Calculated longitudinal speed of sound and bulk modulus of crystals that contain lanthanum

The following table gives calculated values for the longitudinal speed of sound and bulk modulus of 11 crystals that contain lanthanum. The calculations were carried out in SevenNet 0.13.0 with SevenNet-l3i5.

```
crystal    structure  longitudinal speed of sound (km/s)  bulk modulus (GPa)
La9Pd4Pt2         P1                               2.554                  46
La3ScO         Pm-3m                               3.811                  62
La2HSeSF        P3m1                               4.693                  76
La2LuYO6        P3m1                               4.724                 126
LaScTa2O8         P2                               5.289                 136
LaTiBiO6        P312                               5.316                 117
La2LuScO6         R3                               5.348                 104
Li3La2YO6       C2/m                               5.537                  87
BaLaRu2O6      Fm-3m                               5.804                 171
LaCo3Si2      P6/mmm                               5.821                 151
LaGa2BiO6     P4/mmm                               6.035                 183
```

Among these crystals, the longitudinal speed of sound is highest for LaGa2BiO6 and lowest for La9Pd4Pt2, with values of 6.035 km/s and 2.554 km/s respectively. When we compare bulk modulus and longitudinal speed of sound, we find that the two tend to rise together: a higher bulk modulus mostly goes with a higher longitudinal speed of sound. The trend does not hold for La2LuYO6 and Li3La2YO6. Although the bulk modulus of La2LuYO6 is higher (126 GPa compared with 87 GPa), its longitudinal speed of sound of 4.724 km/s is lower than the 5.537 km/s of Li3La2YO6.